### Calculated surface energy and electron affinity of films with (010) faces

For 14 films with (010) faces we ran r2SCAN calculations in the unnamed plane-wave code. The table shows the resulting surface energy and electron affinity.

```
crystal         crystal structure    film  surface energy (J/m²)  electron affinity (eV)
AlGa4InN6(010)                 Cm   4.9 Å                  1.944                    4.30
ZrO2(010)                  Pca2_1  15.2 Å                  1.928                    3.43
SrZnO2(010)                  Pnma   8.3 Å                  1.511                    2.27
Cd2SiO4(010)                 Pbam   9.7 Å                  1.453                    4.24
YNbO4(010)                   C2/c  10.9 Å                  1.296                    3.46
ScTaO4(010)                  C2/c  16.2 Å                  1.287                    2.87
NbNiO4(010)                  P2/c  10.9 Å                  1.266                    7.91
Cd4PbS5(010)                 C2/m   5.8 Å                  0.805                    4.67
In5AsP3N(010)                Imm2   6.1 Å                  0.767                    4.66
Ba2ZnAsN(010)              P2_1/m   8.3 Å                  0.760                    1.88
BaH2(010)                    Pnma   4.1 Å                  0.457                    1.21
NbGaO4(010)                  Cmmm  13.4 Å                  0.382                    5.19
Cu2SiSe3(010)                  Cc  11.6 Å                  0.382                    4.80
Cs2CuAuO2(010)               C2/m  11.6 Å                  0.241                    1.16
```

The surface energy ranges from 0.241 J/m² for Cs2CuAuO2(010) up to 1.944 J/m² for AlGa4InN6(010). We do not see any clear link between electron affinity and surface energy for these crystals.